Here you find 9 crystals that contain cobalt with their volume per atom, elastic constant C44 and Poisson's ratio, all calculated with PET-OMat-S using UPET.

| crystal | volume per atom (Å³) | C44 (GPa) | Poisson's ratio |
|---|---|---|---|
| LaCo2Si (R-3m) | 17.44 | 17 | 0.323 |
| FeCo3 (P-3m1) | 11.04 | 41 | 0.320 |
| Al4CoNi (R-3m) | 15.16 | 42 | 0.331 |
| Co2Cu2N (P4/mmm) | 10.89 | 64 | 0.333 |
| TiCoPtMo (F-43m) | 14.20 | 85 | 0.370 |
| MnFeCo6Si8 (R3) | 10.97 | 116 | 0.270 |
| Mn2FeCo (F-43m) | 11.28 | 123 | 0.342 |
| MnCoNi2 (F-43m) | 11.41 | 128 | 0.369 |
| NbCo6W (P4/mmm) | 11.84 | 160 | 0.268 |

Elastic constant C44 does not follow volume per atom here in any way I can make out. Among the 3 crystals that contain iron, the volume per atom averages 11.10 Å³. The remaining crystals average 13.49 Å³.